None of the values in this table are measured. The elastic constant C33 and electron mean free path at 300 K of these 8 crystals that contain tantalum come from PBEsol calculations carried out in the unnamed code.

\begin{tabular}{lrrr}
\hline
crystal & structure & C33 (GPa) & electron mean free path at 300 K (nm) \\
\hline
TaAl5CuW & P4/mmm & 297.79 & 4 \\
TaNbMoP3 & P-6 & 436.69 & 9 \\
Ta2Nb4C3 & P-3m1 & 465.61 & 11 \\
TaSiC2 & R-3m & 580.02 & 7 \\
HfTaVN3 & P-6 & 635.99 & 5 \\
TaB2 & I4\_1/amd & 653.84 & 8 \\
TaNb2CN2 & P3m1 & 825.78 & 8 \\
Ta2W3C5 & P-6m2 & 902.06 & 5 \\
\hline
\end{tabular}

Knowing the elastic constant C33 of a crystal here tells you little about its electron mean free path at 300 K. If we split the table, the 4 crystals that contain carbon average 693.37 GPa in elastic constant C33, and the rest average 506.08 GPa.